**Computed outward shift of the neighbours, defect formation energy, gap between filled and empty levels and maximum shift of a host atom for point defects in crystals that contain selenium**

The table lists the outward shift of the neighbours, defect formation energy, gap between filled and empty levels and maximum shift of a host atom of 16 point defects in crystals that contain selenium, calculated with PBE in GPAW 26.7.0.

```
crystal,crystal structure,defect,mean outward shift of neighbours (Å),defect formation energy (eV),gap between filled and empty levels (eV),max. shift of a host atom (Å)
Al2GaInSe4,–,"Se vacancy (next to 2 Al and 1 Ga), sheet, cell of 31 atoms",-0.18,3.2,1.120,0.429
Ge2SeS,–,"Se vacancy, sheet, cell of 31 atoms",-0.45,2.0,0.979,0.677
ZnCd5Se5S,Pm,"Zn-on-Cd antisite (site 5 of 5), cell of 24 atoms",-0.14,-0.1,0.535,0.158
Cd2TeSe,P-4m2,"Cd-on-Te antisite, cell of 32 atoms",-0.12,2.3,0.517,0.745
Pb2SeS,R-3m,"Se vacancy, cell of 27 atoms",-0.07,2.2,0.458,0.079
GaCuSeS,I2_12_12_1,"S-on-Se antisite, cell of 32 atoms",-0.10,-0.2,0.286,0.156
WSeS,–,"W vacancy, sheet, cell of 35 atoms",0.03,5.7,0.175,0.116
LiGaSe2,R3m,"Ga-on-Li antisite, cell of 28 atoms",-0.01,1.5,0.137,0.207
Cd4Te2SeS,R3m,"S-on-Se antisite, cell of 32 atoms",-0.08,0.0,0.067,0.109
BaPbSeS,R3m,"Pb vacancy, cell of 27 atoms",0.23,3.2,0.000,0.277
GeSb2Te3Se,–,"Ge-on-Se antisite, sheet, cell of 28 atoms",-0.09,1.6,0.000,0.114
LaPd3Se4,Pm-3n,"Pd vacancy, cell of 31 atoms",0.03,0.5,0.000,0.098
LiBiSe2,R-3m,"Se-on-Bi antisite, cell of 28 atoms",-0.18,2.6,0.000,0.182
Ga2TeSe,–,"Se-on-Ga antisite (next to 1 Ga and 3 Se), sheet, cell of 36 atoms",0.21,2.2,0.000,0.473
Ge7Te4SeS2,Cm,"Ge vacancy (site 6 of 7), cell of 41 atoms",0.08,0.5,0.000,0.413
Pb3Te2Se,P-3m1,"Pb vacancy (next to 3 Se and 3 Te), cell of 23 atoms",0.05,2.0,0.000,0.210
```

Crystals with a larger gap between filled and empty levels tend to have a smaller outward shift of the neighbours. Compared with the Se-on-Bi antisite in LiBiSe2, the Se vacancy in Pb2SeS has a larger gap between filled and empty levels (0.458 eV versus 0.000 eV) and yet a larger outward shift of the neighbours (-0.07 Å versus -0.18 Å). The W vacancy in WSeS and the Ge-on-Se antisite in GeSb2Te3Se likewise deviate from the trend. With 0.175 eV, the gap between filled and empty levels of the W vacancy in WSeS is larger than the 0.000 eV of the Ge-on-Se antisite in GeSb2Te3Se, but the outward shift of the neighbours of the W vacancy in WSeS is larger: 0.03 Å against -0.09 Å. The largest outward shift of the neighbours in the table belongs to the Pb vacancy in BaPbSeS (0.23 Å), the smallest outward shift of the neighbours to the Se vacancy in Ge2SeS (-0.45 Å). The mean outward shift of the neighbours is 0.07 Å among the 3 crystals that contain lead and -0.08 Å among the rest.